We calculated the maximum atomic spin moment, degree of spin polarisation near the Fermi level and volume per atom of 9 crystals of space group P4/mmm with PBEsol, using VASP, and collected the results in the table below.

| crystal | max. spin moment of an atom (μB) | degree of spin polarisation (%) | volume per atom (Å³) |
|---|---|---|---|
| MnAl2Ni3 | 3.42 | 21.06 | 11.76 |
| FeCo | 2.31 | 42.01 | 10.77 |
| TiW | 0.11 | 1.75 | 15.97 |
| Sr2Mn2O5 | 3.19 | 40.09 | 12.18 |
| Fe4Ni3Pt | 2.62 | 34.89 | 11.46 |
| ScFe2BiO6 | 2.29 | 72.75 | 10.41 |
| NiCu | 0.54 | 58.97 | 10.79 |
| InCo6BiN2 | 1.03 | 57.28 | 11.38 |
| Co5NiRu2 | 1.60 | 28.78 | 11.07 |

In general, a higher degree of spin polarisation near the Fermi level went together with a smaller volume per atom, although not in every case. The tendency did not hold for Sr2Mn2O5 compared with Co5NiRu2: with a higher degree of spin polarisation near the Fermi level (40.09 % against 28.78 %), Sr2Mn2O5 had a larger volume per atom, 12.18 Å³ against 11.07 Å³. Among these crystals, the volume per atom was largest for TiW, with 15.97 Å³, and smallest for ScFe2BiO6, with 10.41 Å³.